### Computed formation energy, maximum zone-centre phonon frequency without LO shift, mean nearest-neighbour distance and minimum optical phonon frequency across crystals of space group Imm2 that contain oxygen

So far, 15 crystals of space group Imm2 that contain oxygen have been calculated with MACE-MPA-0+D3(BJ) in MACE 0.3.16, and their formation energy, maximum zone-centre phonon frequency without LO shift, mean nearest-neighbour distance and minimum optical phonon frequency are listed in the table.

\begin{tabular}{lrrrr}
\hline
crystal & formation energy (eV/atom) & max. phonon at Γ, no LO shift (cm⁻¹) & mean nearest-neighbour distance (Å) & min. optical phonon at Γ (cm⁻¹) \\
\hline
Ag2Bi2SO3 & -0.720 & 389.43 & 2.294 & -236 \\
LiNO2 & -1.115 & 1311.38 & 1.495 & 154 \\
Li2Bi2SO3 & -1.355 & 408.15 & 2.248 & -74 \\
SiCO4 & -1.890 & 1239.58 & 1.441 & -176 \\
SnSiO4 & -2.177 & 1033.58 & 1.701 & -109 \\
Mg4Zn3O7 & -2.337 & 572.74 & 2.111 & 104 \\
TiAl2PbO6 & -2.666 & 791.76 & 1.926 & -194 \\
ZrAl2PbO6 & -2.815 & 738.69 & 1.976 & -201 \\
HfAl2PbO6 & -2.840 & 753.22 & 1.972 & -176 \\
BaHfAl2O6 & -3.170 & 762.79 & 1.994 & -185 \\
YTiAl2O6 & -3.248 & 781.10 & 1.927 & -141 \\
BaSc2TiO6 & -3.368 & 712.96 & 1.995 & 113 \\
SrSc2TiO6 & -3.423 & 704.96 & 1.981 & 96 \\
CaSc2TiO6 & -3.443 & 681.42 & 1.970 & 80 \\
YScAl2O6 & -3.487 & 763.58 & 1.939 & -78 \\
\hline
\end{tabular}

As far as this table goes, knowing the minimum optical phonon frequency says little about the formation energy. Averaged over the 4 crystals that contain scandium, the formation energy is -3.430 eV/atom, compared with -2.212 eV/atom for all others.

For the phonon frequencies listed here, any negative value denotes an imaginary frequency. Such a value means the structure, as set up, is not stable.